The mean nearest-neighbour distance, maximum atomic spin moment and density reported here for 8 crystals that contain sodium are calculated values. They were obtained with the unnamed plane-wave code, using PBE.

| crystal | structure | mean nearest-neighbour distance (Å) | max. spin moment of an atom (μB) | density (g/cm³) |
|---|---|---|---|---|
| Ba2NaOsO6 | Fm-3m | 2.147 | 0.244 | 6.64 |
| NaFeO2 | R-3m | 2.158 | 3.823 | 4.19 |
| NaLiMgMn3O8 | R3m | 1.937 | 2.468 | 3.83 |
| Na2Li4MnCl8 | I4/mmm | 2.621 | 4.366 | 2.20 |
| NaFe2S4 | P2/m | 2.370 | 1.337 | 3.34 |
| Ba3NaRu2O9 | P6_3/mmc | 2.146 | 1.127 | 5.84 |
| NaVO2 | C2/m | 2.125 | 1.334 | 4.15 |
| NaFeF3 | Cmcm | 2.140 | 3.410 | 3.67 |

The largest maximum atomic spin moment in the table is found for Na2Li4MnCl8, at 4.366 μB, and the smallest for Ba2NaOsO6, at 0.244 μB. In general, a higher density is accompanied by a smaller maximum atomic spin moment. An exception to this trend is NaFeO2: its density is higher than that of NaFe2S4 (4.19 g/cm³ vs 3.34 g/cm³), yet its maximum atomic spin moment is larger (3.823 μB vs 1.337 μB). NaFeO2 and NaVO2 have nearly the same density (4.19 g/cm³ and 4.15 g/cm³), but their maximum atomic spin moments differ clearly (3.823 μB and 1.334 μB).